This section reports density, formation energy and lattice parameter a of 13 crystals of space group R3m that contain tellurium, computed with rev-vdW-DF2 in CP2K. Unlike the other columns, the mean atomic mass is obtained from the formula and not computed.

```
crystal      density (g/cm³)  formation energy (eV/atom)  a (Å)  mean atomic mass (u)
As2Te2S                5.710                     −0.0949  4.019                  87.4
InSb3Te3Se3            6.049                     −0.2527  4.246                 110.0
ScSb3Te3Se3            5.750                     −0.5057  4.183                 103.0
Sb2Te2S                5.847                     −0.1893  4.259                 106.2
Nb2TeSeS2              5.779                     −0.9489  3.461                  76.1
SnPb4Te4Se             7.468                     −0.4292  4.588                 153.7
HgPb4Te4Se             8.024                     −0.3427  4.575                 161.9
CdPb4Te4Se             7.646                     −0.4158  4.551                 153.1
Bi2Te2S                7.259                     −0.3176  4.356                 141.0
BiSbTe3                6.771                     −0.1746  4.429                 142.7
Zn2SnSb2Te6            5.738                     −0.1776  4.380                 114.4
GeSb2Te4               6.060                     −0.1221  4.333                 118.1
Ge2SnSb2Te6            5.940                     −0.1457  4.342                 115.7
```

The largest lattice parameter a in the table belongs to SnPb4Te4Se (4.588 Å), the smallest to Nb2TeSeS2 (3.461 Å). A larger lattice parameter a mostly goes with a higher mean atomic mass in this set.

The tendency does not hold for Zn2SnSb2Te6 compared with GeSb2Te4. With a larger lattice parameter a (4.380 Å, against 4.333 Å for GeSb2Te4), Zn2SnSb2Te6 has a lower mean atomic mass, 114.4 u against 118.1 u. For the 4 crystals in the table that contain sulfur, the lattice parameter a averages 4.024 Å. The remaining crystals average 4.403 Å.